# Electron affinity, ionisation energy and minimum direct gap of films that contain aluminium

The electron affinity, ionisation energy and minimum direct gap of 9 films that contain aluminium were calculated with vdW-DF in SIESTA and are listed below. The crystal structures were relaxed beforehand with PBE.

```
crystal            crystal structure                    film  electron affinity (eV)  ionisation energy (eV)  minimum direct gap (eV)
Al5As2N3(100)                  I-4m2                   3.5 Å                   3.368                    3.75                      0.4
Al6Ga4Sb5As5(100)                  –  8 Å, Sb at the surface                   3.786                    4.55                      0.8
Al3Ga2As5(100)                     –  8 Å, As at the surface                   3.910                    5.26                      1.4
Al6Ga4As5P5(100)                   –   8 Å, P at the surface                   4.014                    5.44                      1.4
Al2PN(11-20)                     R3m                   7.0 Å                   3.836                    5.33                      1.5
AlGa4As5(010)                     Cm                   4.1 Å                   3.511                    5.26                      1.9
AlBN2(11-20)                    P3m1                   5.7 Å                   2.816                    5.18                      2.4
AlGaO3(100)                     C2/m                  17.7 Å                   3.925                    7.03                      3.1
Al2O3(0001)                     R-3c                   6.6 Å                   2.113                    7.17                      5.1
```

The minimum direct gap is largest for Al2O3(0001) (5.1 eV) and smallest for Al5As2N3(100) (0.4 eV). In most cases, the crystal with the higher ionisation energy also has the larger minimum direct gap. This does not hold for Al6Ga4As5P5(100) and AlBN2(11-20). The ionisation energy of Al6Ga4As5P5(100), 5.44 eV, exceeds the 5.18 eV of AlBN2(11-20), but the minimum direct gap of Al6Ga4As5P5(100) is smaller: 1.4 eV against 2.4 eV.